**Computed elastic constant C13 and mean nearest-neighbour distance for crystals of space group I4/mmm**

This table holds calculated elastic constant C13 and mean nearest-neighbour distance for 8 crystals of space group I4/mmm, obtained with r2SCAN in the unnamed plane-wave code.

| crystal | C13 (GPa) | mean nearest-neighbour distance (Å) |
|---|---|---|
| Ba8Sb4H2O | 17 | 2.9479 |
| AlCu5Au2 | 148 | 2.5507 |
| Ti2MoN3 | 144 | 2.1092 |
| Na4LiH5 | 13 | 2.2396 |
| ThAl8Ni4 | 63 | 2.5931 |
| NbAl5Ir2 | 103 | 2.5944 |
| YSc2InAs4 | 43 | 2.8094 |
| Ba2Fe2H2Se2O | 39 | 2.4667 |

At the top of the range in mean nearest-neighbour distance stood Ba8Sb4H2O with 2.9479 Å, and at the bottom Ti2MoN3 with 2.1092 Å. No clear relation between mean nearest-neighbour distance and elastic constant C13 showed up in this table.